## Poisson's ratio, shear modulus and volume per atom of crystals of two elements

Each row of the table is one of 18 crystals of two elements, and the columns give the Poisson's ratio, shear modulus and volume per atom. All values come from calculations with r2SCAN+D3(BJ), run in VASP.

| crystal | Poisson's ratio | shear modulus (GPa) | volume per atom (Å³) |
|---|---|---|---|
| TeO2 (rutile) | 0.3651 | 49.1 | 14.3 |
| PbO2 (rutile) | 0.3507 | 47.9 | 14.1 |
| BeCl2 (CdI2 type) | 0.3229 | 14.3 | 17.2 |
| Mg3Sb2 (P-3m1) | 0.3084 | 21.4 | 25.6 |
| HgS (Pnma) | 0.3041 | 11.3 | 24.7 |
| LuIn3 (Cu3Au type) | 0.3032 | 29.3 | 23.4 |
| HSe (P4_12_12) | 0.2956 | 5.3 | 18.2 |
| SiS2 (Ibam) | 0.2927 | 8.3 | 24.2 |
| Mg3P2 (P-3m1) | 0.2900 | 34.0 | 18.9 |
| InSb (wurtzite) | 0.2823 | 22.4 | 34.7 |
| TiTe2 (P6_3/mmc) | 0.2799 | 17.5 | 27.8 |
| CuTe (Pmmn) | 0.2752 | 17.2 | 22.4 |
| Bi2O3 (Fd-3m) | 0.2746 | 21.9 | 17.5 |
| AlSb (wurtzite) | 0.2673 | 31.8 | 29.1 |
| LaIn3 (Cu3Au type) | 0.2625 | 32.9 | 26.6 |
| TeSe (C2) | 0.2517 | 13.2 | 30.3 |
| P2O3 (Fd-3m) | 0.2477 | 5.6 | 16.4 |
| HO (P4_12_12) | 0.2156 | 19.1 | 7.2 |

The highest Poisson's ratio in the table belongs to TeO2, at 0.3651. The lowest belongs to HO, at 0.2156. The shear modulus does not follow the Poisson's ratio in any clear way here. With a Poisson's ratio of 0.3041 for HgS and 0.3032 for LuIn3, the two are close in this respect. Their shear modulus, however, differs clearly, at 11.3 GPa against 29.3 GPa.